# Mean nearest-neighbour distance and degree of spin polarisation near the Fermi level of crystals of space group P4/mmm

The table lists 18 crystals of space group P4/mmm together with their mean nearest-neighbour distance and degree of spin polarisation near the Fermi level, as calculated with PBEsol in VASP 6.6.1. The mean atomic mass in the table follows from the formula alone, so no calculation was needed for it.

```
crystal      mean nearest-neighbour distance (Å)  mean atomic mass (u)  degree of spin polarisation (%)
MgCoO2                                     1.957                    29                             73.6
VPb2BiO6                                   2.118                    77                             71.2
LaVSO2                                     2.189                    51                             28.8
LaVN2                                      2.336                    54                             77.8
Fe2Co5Ni2Si                                2.380                    55                             55.2
MnNi3                                      2.421                    58                             44.0
Co5NiCu2                                   2.438                    60                             71.5
GaCo4Ni3                                   2.442                    60                             64.7
Mn4Co3Ni                                   2.444                    57                             60.6
Fe5Co3Pd2                                  2.482                    67                             64.7
Mn3Zn4Mo                                   2.559                    65                             12.8
MnFeMo2                                    2.566                    76                             19.7
MnGa2Fe                                    2.581                    63                             65.8
Fe2PtRu                                    2.588                   102                             32.1
FeCo2Pt3                                   2.631                   126                             59.9
Nb2CoCu                                    2.653                    77                              4.5
MnPd6Pt                                    2.723                   111                             12.5
LaVZn2                                     2.732                    80                              4.8
```

Of the crystals in the table, LaVN2 has the highest degree of spin polarisation near the Fermi level, at 77.8 %, and Nb2CoCu the lowest, at 4.5 %. Where the mean nearest-neighbour distance is larger, the degree of spin polarisation near the Fermi level is usually lower. The trend does not hold for MnGa2Fe compared with LaVSO2. With 2.581 Å against 2.189 Å, MnGa2Fe has the larger mean nearest-neighbour distance, but its degree of spin polarisation near the Fermi level of 65.8 % is higher than that of LaVSO2, which is 28.8 %. The mean nearest-neighbour distance barely separates FeCo2Pt3 from Nb2CoCu, at 2.631 Å and 2.653 Å, while the degree of spin polarisation near the Fermi level does, at 59.9 % and 4.5 %.